For 7 crystals that contain tantalum, the table gives the minimum optical phonon frequency, density, Young's modulus and density of states near the Fermi level, all calculated in tblite at the GFN1-xTB level.

| crystal | structure | min. optical phonon at Γ (cm⁻¹) | density (g/cm³) | Young's modulus (GPa) | DOS within 0.2 eV of the Fermi level (states/eV per atom) |
|---|---|---|---|---|---|
| TaSi4Ge5 | I-4m2 | 22.22 | 4.794 | 46 | 0.699 |
| TaSi4C5 | Cm | 54.92 | 4.972 | 222 | 0.366 |
| TaSi3Ge4 | P-43m | 42.77 | 5.035 | 52 | 0.720 |
| TaSi3Ge4 | Amm2 | 25.66 | 5.074 | 52 | 0.813 |
| TaSi3Ge4 | P-4m2 | 22.31 | 5.121 | 32 | 0.881 |
| TaSi3Ge3C | P3m1 | 42.19 | 5.355 | 95 | 0.414 |
| TaSi3Ge3C | Cm | 52.99 | 5.409 | 57 | 0.748 |

In most cases, the crystals with a higher minimum optical phonon frequency also show a higher Young's modulus. TaSi3Ge4 (P-43m) and TaSi3Ge3C (P3m1) go against the trend. With 42.77 cm⁻¹ against 42.19 cm⁻¹, TaSi3Ge4 (P-43m) has the higher minimum optical phonon frequency, yet its Young's modulus of 52 GPa is lower than the 95 GPa of TaSi3Ge3C (P3m1).